Table of volumes per atom for crystals of space group P3m1 that contain nitrogen

This table records the volumes per atom calculated for 19 crystals of space group P3m1 that contain nitrogen. VASP 6.6.1 was used with LDA throughout. The column of mean atomic mass was derived from the formulas alone.

```
crystal      mean atomic mass (u)  volume per atom (Å³)
AlGaAs4P3N3                    44                  18.1
AlGa3SbN3                      50                  14.5
GaInSbN                        80                  20.8
Ta3VCN3                        81                  10.1
Ga3AlN4                        37                  10.9
ScGa2N3                        38                  12.0
YInAsN                         73                  21.8
In3As2N                        85                  23.0
Al4GaInN6                      31                  11.2
TiNbCN                         42                  10.0
Ga2BiN3                        65                  13.5
AlGaSb4P3N3                    60                  20.7
B2PN                           17                   8.5
ZrNb2CN2                       53                  11.1
AlIn3As3N                      76                  22.8
In3AsPN                        77                  22.1
TiNbN2                         42                  12.1
AlB2N3                         15                   7.2
B2AsN                          28                   9.5
```

In most cases, a larger volume per atom went with a higher mean atomic mass. The tendency did not hold for AlGaAs4P3N3 and Ta3VCN3. AlGaAs4P3N3 had a volume per atom of 18.1 Å³ and a mean atomic mass of 44 u, while Ta3VCN3 had 10.1 Å³ and 81 u, so the larger volume per atom came with the lower mean atomic mass. Similar volumes per atom did not mean similar mean atomic masses. Ta3VCN3 and TiNbCN had volumes per atom of 10.1 Å³ and 10.0 Å³ but mean atomic masses of 81 u and 42 u.